Calculated with HSE06 in VASP, the density, band gap and shear modulus of 7 crystals with the cubic perovskite structure are collected in the table below.

```
crystal  density (g/cm³)  band gap (eV)  shear modulus (GPa)
CaSiO3             4.240          5.830               170.14
KTaO3              7.018          3.507               137.76
NaTaO3             6.834          3.691               124.72
LiTaO3             6.483          3.743               116.19
TaAgO3             9.020          3.419               105.79
SrSnO3             6.316          3.170                99.75
LiPbBr3            3.655          2.123                 6.45
```

In most pairs, the crystal with the larger band gap also has the higher shear modulus. Compare LiTaO3 with KTaO3: the band gap is 3.743 eV against 3.507 eV, while the shear modulus is 116.19 GPa against 137.76 GPa, so LiTaO3 has the lower shear modulus despite the larger band gap. At 170.14 GPa, the shear modulus of CaSiO3 is the highest in the set, and at 6.45 GPa, that of LiPbBr3 is the lowest.